Crystals of space group P4/mmm: longitudinal speed of sound, Young's modulus and linear thermal expansion coefficient at 300 K

For 17 crystals of space group P4/mmm we tabulate the longitudinal speed of sound, Young's modulus and linear thermal expansion coefficient at 300 K. These are computed results, obtained with PET-OMAD-S using UPET. The mean atomic mass in the table is not a calculated result. It follows directly from the chemical formula.

```
crystal,longitudinal speed of sound (km/s),mean atomic mass (u),Young's modulus (GPa),linear thermal expansion at 300 K (×10⁻⁶/K)
ScHfN2,7.0,62.87,420,6.6
PtRu,5.5,148.07,413,8.2
HfTiN2,6.9,63.59,399,5.5
ZrHfN2,6.5,74.43,367,6.3
PdRh,5.6,104.66,270,10.6
TaRh,4.7,141.93,218,9.6
NbRh,5.5,97.91,203,11.3
ScTiRu2,5.7,73.74,190,8.6
AgPt,4.0,151.48,155,12.5
ZnNiAu2,3.9,129.50,136,13.5
AgPd,4.3,107.15,130,12.8
Sc2AgRh,4.9,75.17,111,12.8
Al3Ag,5.3,47.20,93,20.0
Y2SeS,5.0,72.21,90,10.2
La2AsP,4.1,95.93,45,5.9
RbKBr2,2.8,71.09,19,41.9
Rb2IBr,2.4,94.44,15,40.2
```

The highest longitudinal speed of sound in the table belongs to ScHfN2, at 7.0 km/s, and the lowest to Rb2IBr, at 2.4 km/s. The longitudinal speed of sound and the Young's modulus tend to rise together: a higher longitudinal speed of sound mostly goes with a higher Young's modulus.

The trend does not hold for Y2SeS and AgPt. Although the longitudinal speed of sound of Y2SeS is higher (5.0 km/s against 4.0 km/s), its Young's modulus of 90 GPa is lower than the 155 GPa of AgPt. The tendency fails too for Al3Ag relative to TaRh. The longitudinal speed of sound of Al3Ag is higher (5.3 km/s and 4.7 km/s respectively), but its Young's modulus is lower (93 GPa and 218 GPa respectively). The 3 crystals that contain hafnium have a mean longitudinal speed of sound of 6.8 km/s, the others a mean of 4.5 km/s.